## A table of crystals of space group I-42d with their isotopically pure lattice thermal conductivity at 300 K, maximum zone-centre phonon frequency without LO shift and effective electron mass

We list below the isotopically pure lattice thermal conductivity at 300 K, maximum zone-centre phonon frequency without LO shift and effective electron mass of 9 crystals of space group I-42d. None of these numbers is measured: all come from r2SCAN calculations run in the unnamed plane-wave code.

| crystal | lattice thermal conductivity at 300 K, single isotopes (W/(m K)) | max. phonon at Γ, no LO shift (cm⁻¹) | electron mass (mₑ) |
|---|---|---|---|
| ZnBeS2 | 21 | 557 | 0.393 |
| MgCdO2 | 14 | 550 | 0.273 |
| CdSiP2 | 14 | 477 | 0.341 |
| CdSiAs2 | 8 | 385 | 0.077 |
| MgHgS2 | 1 | 356 | 0.210 |
| In2AsP | 40 | 319 | 0.039 |
| ZnGeAs2 | 20 | 272 | 0.042 |
| MgHgTe2 | 1 | 255 | 0.122 |
| Zn2TeSe | 12 | 209 | 0.116 |

The effective electron mass is largest for ZnBeS2, at 0.393 mₑ, and smallest for In2AsP, at 0.039 mₑ. There is a tendency for the maximum zone-centre phonon frequency without LO shift and the effective electron mass to rise together: crystals with a higher maximum zone-centre phonon frequency without LO shift usually have a larger effective electron mass.

One exception: In2AsP has a higher maximum zone-centre phonon frequency without LO shift than Zn2TeSe (319 cm⁻¹ against 209 cm⁻¹), while its effective electron mass is smaller (0.039 mₑ against 0.116 mₑ). A further exception is found for CdSiAs2 and MgHgTe2. The maximum zone-centre phonon frequency without LO shift of CdSiAs2 is higher (385 cm⁻¹ against 255 cm⁻¹), but its effective electron mass of 0.077 mₑ is smaller than the 0.122 mₑ of MgHgTe2.